### Density of states near the Fermi level and net spin moment per atom of films that contain cobalt

For 13 films that contain cobalt I computed the density of states near the Fermi level and net spin moment per atom using LDA (VWN) as implemented in FLEUR MaX-R8.1. The values are collected below. Before these calculations I relaxed the structures with PBEsol.

```
crystal,crystal structure,film,DOS within 0.2 eV of the Fermi level (states/eV per atom),net moment per atom (μB)
Co3Rh(001),–,"14 Å, Rh at the surface",1.508,1.22
CoNi(110),P4/mmm,3.5 Å,1.690,1.23
CoPt2Ir(010),–,"8 Å, Co at the surface",1.556,0.55
Co3Ni(001),–,"14 Å, Ni at the surface",1.255,1.36
Co4Ni(001),Immm,18.3 Å,1.187,1.41
Co3Pd2(001),–,"8 Å, Pd at the surface",1.216,1.23
CoRh(11-20),WC type,7.9 Å,1.745,1.19
FeCoB(110),Fmmm,7.1 Å,0.818,0.97
Co3Ag(100),Pmmn,8.2 Å,1.177,1.29
BeCo(110),CsCl type,14.5 Å,1.019,0.22
Co3NiPd(001),–,"8 Å, Ni at the surface",1.403,1.28
FeCo3(111),Cu3Au type,4.0 Å,1.387,1.88
FeCo(100),Cmmm,6.9 Å,1.147,2.22
```

In this set the net spin moment per atom does not follow the density of states near the Fermi level in any clear way. I get a mean density of states near the Fermi level of 1.117 states/eV per atom for the 3 crystals that contain iron and 1.376 states/eV per atom for the remaining ones. The density of states near the Fermi level ranges from 0.818 states/eV per atom for FeCoB(110) to 1.745 states/eV per atom for CoRh(11-20).